I ran 9 crystals that contain bismuth through GPAW at the PBE level. The table gives their density and density of states near the Fermi level. The mean atomic mass follows from the formula alone. The calculations don't give it.

| crystal | structure | density (g/cm³) | DOS within 0.2 eV of the Fermi level (states/eV per atom) | mean atomic mass (u) |
|---|---|---|---|---|
| KNb2BiO6 | P4/mmm | 6.6 | 0.43 | 53 |
| AlBi3N4 | P-43m | 8.1 | 0.37 | 89 |
| Cd2Bi | P6_3/mmc | 8.9 | 0.50 | 145 |
| PtBi2 | P31m | 12.5 | 0.41 | 204 |
| Sn5Bi3 | R3m | 8.1 | 0.51 | 153 |
| In2Ag3Bi2 | C2/m | 9.4 | 0.40 | 139 |
| Ni3Bi4 | C2/m | 11.2 | 0.49 | 145 |
| AuBi8Sb | C222 | 10.2 | 0.57 | 199 |
| AuHg2Bi | F-43m | 13.6 | 0.54 | 202 |

Crystals with a higher density mostly have a higher mean atomic mass as well. It's a tendency, not a rule. The trend breaks for In2Ag3Bi2 and Sn5Bi3. Their densities are 9.4 g/cm³ and 8.1 g/cm³, their mean atomic masses 139 u and 153 u. So In2Ag3Bi2 has the higher density but a lower mean atomic mass. Each atom in Sn5Bi3 takes up 31.45 Å³, in In2Ag3Bi2 only 24.58 Å³. So Sn5Bi3 is less dense, although its atoms are heavier. The highest density in the table belongs to AuHg2Bi (13.6 g/cm³). The lowest belongs to KNb2BiO6 (6.6 g/cm³).